Calculated density and volume per atom of crystals that contain tungsten

Values of density and volume per atom are given for 8 crystals that contain tungsten. All were obtained from PBE calculations performed with VASP 6.6.1.

| crystal | density (g/cm³) | volume per atom (Å³) |
|---|---|---|
| KInW2O6 (Fm-3m) | 8.1 | 12.7 |
| WSiS2N (P4/mmm) | 6.7 | 14.5 |
| CoW3 (Fm-3m) | 17.0 | 14.9 |
| W2O3F3 (Pmm2) | 6.4 | 15.3 |
| Ti4W (I4/mmm) | 7.4 | 16.9 |
| Ta5W (P4/mmm) | 16.5 | 18.3 |
| W2Se (P4/nmm) | 13.1 | 18.9 |
| WS2 (P-1) | 6.5 | 21.0 |

The values show no systematic dependence of the volume per atom on the density. A crystal's density follows from two quantities, the mean atomic mass and the volume per atom, as their ratio. Taking the mass in u and the volume in Å³, a factor of 1.6605 yields g/cm³. The density of W2O3F3 (6.4 g/cm³) is close to that of WS2 (6.5 g/cm³). Their volume per atom, however, differs clearly, at 15.3 Å³ and 21.0 Å³. The density ranges from 6.4 g/cm³ for W2O3F3 to 17.0 g/cm³ for CoW3.